### Table of maximum atomic spin moment and maximum gap near the Fermi level for point defects in crystals that contain oxygen

Calculations with rev-vdW-DF2 in VASP gave maximum atomic spin moment and maximum gap near the Fermi level for 9 point defects in crystals that contain oxygen, as tabulated below. Before the calculations, each structure was relaxed with PBE.

```
crystal,crystal structure,defect,max. spin moment of an atom (μB),max. gap near the Fermi level (eV)
PbCO4,I4_1md,"Pb vacancy, cell of 23 atoms",0.490,0.31
Ti2MnNiO6,R3,"Ti-on-Mn antisite, cell of 40 atoms",4.221,0.44
GeO2,P4_32_12,"Ge vacancy, cell of 23 atoms",0.793,1.35
Na2TaNbO6,C2,16.7% Hg,0.370,1.84
Ti3GeO8,P2/m,"Ti vacancy (site 2 of 2), cell of 47 atoms",0.001,1.98
YTaO4,P2/c,"Y vacancy, cell of 23 atoms",0.425,3.30
ZrHfO4,P-4m2,"Bi-doped, cell of 24 atoms",0.145,3.33
Si2GeO6,C2,25% Al,0.214,4.02
Al2O3,R-3c,"Cd-doped, cell of 40 atoms",0.097,4.71
```

In most pairs of crystals, the one with the larger maximum atomic spin moment has the smaller maximum gap near the Fermi level. An exception: Si2GeO6 with 25% Al has a maximum atomic spin moment of 0.214 μB against 0.001 μB for the Ti vacancy in Ti3GeO8, so the larger value, but a maximum gap near the Fermi level of 4.02 eV against 1.98 eV, which is larger. Values of maximum atomic spin moment range from 0.001 μB for the Ti vacancy in Ti3GeO8 to 4.221 μB for the Ti-on-Mn antisite in Ti2MnNiO6.